Below are the defect formation energy and maximum shift of a host atom of 17 point defects in crystals that contain silicon. None of these numbers comes from experiment. They were all calculated in UPET at the PET-OMAD-S level.

| crystal | crystal structure | defect | defect formation energy (eV) | max. shift of a host atom (Å) |
|---|---|---|---|---|
| SiGe2 | F222 | Si-on-Ge antisite (next to 2 Ge and 2 Si), −1% biaxial strain in the (110) plane, cell of 30 atoms | 0.0 | 0.04 |
| Ni3IrSi4 | Pm | Ir interstitial, cell of 33 atoms | 2.1 | 0.47 |
| SiGe | Cm | H interstitial, cell of 33 atoms | 1.1 | 0.50 |
| SrAl2Si2 | P-3m1 | Sr interstitial, cell of 46 atoms | 1.0 | 0.28 |
| TiMoSi2 | Pmn2_1 | Mo-on-Ti antisite, cell of 32 atoms | 1.0 | 0.04 |
| Si7Ge | P-43m | Si vacancy (next to 4 Si), cell of 31 atoms | 3.1 | 0.52 |
| Si5Ge5Sn2 | Cm | Si-on-Sn antisite (site 2 of 2), cell of 36 atoms | -0.3 | 0.19 |
| Si6Ge5C | Pmm2 | C vacancy, cell of 47 atoms | 0.4 | 0.34 |
| Si7C | P-43m | C interstitial, cell of 33 atoms | 0.6 | 1.11 |
| SrPtSi | P2_13 | Si vacancy, cell of 23 atoms | 2.6 | 0.53 |
| SiSn3 | P-4m2 | Si-on-Sn antisite (next to 4 Sn), cell of 32 atoms | -0.1 | 0.17 |
| TaSiC2 | P3m1 | C vacancy (site 4 of 6), cell of 35 atoms | 2.5 | 0.12 |
| SiGe7 | P-4m2 | Ge vacancy (site 3 of 4), cell of 31 atoms | 2.2 | 0.44 |
| SrSi2 | P4_132 | B interstitial, cell of 25 atoms | 2.1 | 0.74 |
| Si2GeSnC2 | P3m1 | Si-on-Sn antisite, cell of 24 atoms | -1.1 | 0.24 |
| SiC | wurtzite | Si-on-C antisite, +1.5% biaxial strain in the (0001) plane, cell of 36 atoms | 3.9 | 0.26 |
| TaWSi4 | Cmmm | Si-on-W antisite, cell of 36 atoms | 3.4 | 0.08 |

For the Si-on-C antisite in SiC the defect formation energy is 3.9 eV. No crystal in the table goes above that. For the Si-on-Sn antisite in Si2GeSnC2 it is -1.1 eV, and none goes below. Now compare defect formation energy and maximum shift of a host atom. In this table there is no clear relation between them. Now group the crystals. Take the 3 that contain tin. Their defect formation energy averages -0.5 eV. For the rest, the average is 1.9 eV.

We treat neutral defects only. Their energies assume the atoms come from, or go to, the pure elements.